The table below lists the outward shift of the neighbours and defect formation energy of 11 gallium vacancies, calculated with PET-OMat-S in UPET 0.3.1.

```
crystal      crystal structure                                      defect  mean outward shift of neighbours (Å)  defect formation energy (eV)
Ga7Te10                    R32  Ga vacancy (site 3 of 3), cell of 33 atoms                                  -0.1                         1.510
CaGa2                 P6_3/mmc                Ga vacancy, cell of 23 atoms                                   0.0                         1.551
GaInAs2                  P-4m2                Ga vacancy, cell of 31 atoms                                  -0.3                         2.900
Al3Ga3As4P2               P3m1  Ga vacancy (site 1 of 3), cell of 35 atoms                                  -0.2                         3.119
AlGa5As6                  P3m1  Ga vacancy (site 2 of 5), cell of 35 atoms                                  -0.2                         3.120
Al4Ga2P3N3                P3m1  Ga vacancy (3-fold site), cell of 47 atoms                                   0.3                         4.515
ScGaN2                    R-3m                Ga vacancy, cell of 27 atoms                                   0.1                         4.958
Sc4GaN5                   R-3m                Ga vacancy, cell of 39 atoms                                   0.1                         5.430
Ga2InN3                   P3m1  Ga vacancy (site 1 of 4), cell of 35 atoms                                   0.3                         6.573
AlGa3In2N6                  Cm  Ga vacancy (site 3 of 3), cell of 23 atoms                                   0.2                         6.947
LaYAlGaO6                   R3                Ga vacancy, cell of 39 atoms                                   0.1                         8.292
```

- As a rule, though not without exceptions, a larger outward shift of the neighbours goes together with a higher defect formation energy in this table.
- Compare the Ga vacancy in Al4Ga2P3N3 with the Ga vacancy in LaYAlGaO6. The outward shift of the neighbours is 0.3 Å for the Ga vacancy in Al4Ga2P3N3 and 0.1 Å for the Ga vacancy in LaYAlGaO6, so it is larger for the Ga vacancy in Al4Ga2P3N3, yet the defect formation energy of the Ga vacancy in Al4Ga2P3N3, 4.515 eV, is lower than the 8.292 eV of the Ga vacancy in LaYAlGaO6.
- A comparison of the Ga vacancy in CaGa2 with the Ga vacancy in AlGa5As6 also runs against the trend. With 0.0 Å against -0.2 Å, the Ga vacancy in CaGa2 has the larger outward shift of the neighbours, but its defect formation energy of 1.551 eV is lower than that of the Ga vacancy in AlGa5As6, which is 3.120 eV.
- A mean outward shift of the neighbours of -0.2 Å is found for the 3 crystals that contain arsenic, compared with 0.1 Å for the remainder.

These are neutral defects. Their energies correspond to atoms being exchanged with the pure elements.